The table below lists the elastic constant C12, Fermi velocity, density of states near the Fermi level and elastic constant C44 of 13 crystals with the Heusler structure, all calculated with PBEsol in Quantum ESPRESSO.

\begin{tabular}{lrrrr}
\hline
crystal & C12 (GPa) & mean Fermi velocity (×10⁵ m/s) & DOS within 0.2 eV of the Fermi level (states/eV per atom) & C44 (GPa) \\
\hline
CdCu2Pb & 78 & 11.163 & 0.32 & 0.11 \\
LiAl2Pd & 96 & 10.753 & 0.22 & 102.81 \\
LiGa2Pd & 94 & 10.742 & 0.22 & 71.50 \\
LiIn2Pd & 75 & 10.515 & 0.26 & 59.19 \\
HfAlAu2 & 153 & 7.984 & 0.30 & 43.44 \\
Ga2RhRu & 151 & 7.763 & 0.28 & 107.11 \\
LiAl2Ru & 111 & 7.327 & 0.38 & 106.75 \\
ZrZnAg2 & 121 & 5.773 & 0.36 & 57.12 \\
NbV2W & 173 & 4.697 & 1.26 & 26.11 \\
HfInPd2 & 155 & 4.626 & 0.58 & 74.54 \\
AlFe2Si & 155 & 3.257 & 0.76 & 152.94 \\
V2RuW & 162 & 3.126 & 0.55 & 104.08 \\
VFe2Si & 251 & 1.641 & 0.94 & 131.30 \\
\hline
\end{tabular}

In terms of elastic constant C12, LiIn2Pd sits at the low end with 75 GPa and VFe2Si at the high end with 251 GPa. On the whole, the Fermi velocity and the elastic constant C12 move in opposite directions: a higher Fermi velocity tends to come with a lower elastic constant C12. LiAl2Pd and LiIn2Pd go the other way. Although the Fermi velocity of LiAl2Pd (10.753 ×10⁵ m/s) is higher than that of LiIn2Pd (10.515 ×10⁵ m/s), the elastic constant C12 of LiAl2Pd (96 GPa) is higher than that of LiIn2Pd (75 GPa). HfAlAu2 and LiAl2Ru are a further case. With a Fermi velocity of 7.984 ×10⁵ m/s against 7.327 ×10⁵ m/s, HfAlAu2 has the higher Fermi velocity, and still its elastic constant C12 is higher: 153 GPa for HfAlAu2, 111 GPa for LiAl2Ru. Down the group, the elastic constant C12 drops step by step: LiAl2Pd 96 GPa, LiGa2Pd 94 GPa, LiIn2Pd 75 GPa.